We calculated the work function and energy above the bulk of 15 single layers that contain selenium. The method was rev-vdW-DF2, and the program was VASP 6.6.1. The results are in the table.

```
crystal	work function (eV)	energy above the bulk (J/m²)
HfVSe4	5.569	0.37
TiSe2	5.531	0.40
GeTeSe	5.230	0.40
TaSnSe4	5.568	0.34
VFe2Se4	4.951	0.41
VSn2Se6	6.013	0.38
TiSn2Se6	5.897	0.32
HfSnSe4	6.021	0.31
NbSbSe4	5.487	0.30
Ta2PdSe6	5.281	0.36
Ga2TeSe2	5.432	0.32
NbW3Se4S4	5.705	0.41
Hf2TeSeS2	5.060	0.31
CoBi2Se4	4.766	0.33
GeSe2	5.763	0.33
```

In these crystals, the energy above the bulk did not follow the work function in any clear way.